Crystals of space group P6_3/m that contain oxygen: volume per atom and minimum direct gap

We report here the volume per atom and minimum direct gap of 6 crystals of space group P6_3/m that contain oxygen, each calculated with PBEsol in Quantum ESPRESSO 7.5.

| crystal | volume per atom (Å³) | minimum direct gap (eV) |
|---|---|---|
| BaZnCO3F2 | 12.4 | 5.0 |
| InH3O3 | 9.1 | 2.8 |
| SiAs2O7 | 13.1 | 3.1 |
| Ba4Ta2O9 | 17.5 | 4.1 |
| Ba4Nb2O9 | 17.5 | 3.7 |
| SiP2O7 | 11.7 | 6.1 |

For the 3 entries that contain barium, the mean volume per atom is 15.8 Å³, against 11.3 Å³ for the others. Within this set, the minimum direct gap shows no evident dependence on the volume per atom.